A computational survey of defect formation energy and density of states near the Fermi level in gallium vacancies

The table lists the defect formation energy and density of states near the Fermi level of 7 gallium vacancies, calculated at the r2SCAN level with VASP.

| crystal | crystal structure | defect | defect formation energy (eV) | DOS within 0.4 eV of the Fermi level (states/eV per atom) |
|---|---|---|---|---|
| CaGa2Sb2 | R-3m | Ga vacancy, cell of 34 atoms | 1.770 | 0.2 |
| Ga5PN4 | R3m | Ga vacancy (site 2 of 5), cell of 29 atoms | 6.259 | 0.3 |
| Ga2InAu2 | P6_3/mmc | Ga vacancy, cell of 29 atoms | 0.981 | 0.3 |
| Ga6Bi5Sb | Pmm2 | Ga vacancy (site 2 of 4), cell of 23 atoms | 1.493 | 0.3 |
| GaCuS2 | R-3m | Ga vacancy, cell of 27 atoms | 1.414 | 0.4 |
| GaP | rock salt | Ga vacancy, cell of 31 atoms | 1.540 | 0.4 |
| Nb3Ga2 | P4/mbm | Ga vacancy, cell of 29 atoms | 3.551 | 0.5 |

The highest defect formation energy in the table, 6.259 eV, belongs to the Ga vacancy in Ga5PN4, and the lowest, 0.981 eV, to the Ga vacancy in Ga2InAu2. The defect formation energy and the density of states near the Fermi level do not appear to be correlated in any systematic way for these crystals. Only neutral defects are treated, and the energies are referenced to the pure elements as the source and sink of exchanged atoms.